Using r2SCAN in VASP 6.6.1, we obtained the formation energy and band gap of 8 crystals of space group Cm. The table shows them. The column for mean atomic mass is derived from the formula rather than calculated.

| crystal | formation energy (eV/atom) | band gap (eV) | mean atomic mass (u) |
|---|---|---|---|
| Ga4As3F3 | −1.32 | 1.3 | 56 |
| Mg5Zn3Se4S4 | −1.29 | 2.5 | 48 |
| Mg2ZnCdS4 | −1.26 | 2.7 | 44 |
| AlIn5As6 | −0.42 | 0.4 | 88 |
| W3Mo2N5 | −0.29 | 0.0 | 81 |
| GeSnTeSe | −0.20 | 0.3 | 99 |
| WSiGe | −0.07 | 0.0 | 95 |
| Si9GeSnC | 0.23 | 0.0 | 38 |

On average, the band gap is 0.1 eV for the 3 crystals that contain germanium. For the rest, it is 1.4 eV. A trend links the two properties. When the formation energy is higher, the band gap is usually smaller. An exception is Mg2ZnCdS4. Its formation energy of −1.26 eV/atom is higher than the −1.32 eV/atom of Ga4As3F3. Its band gap of 2.7 eV is larger than the 1.3 eV of Ga4As3F3.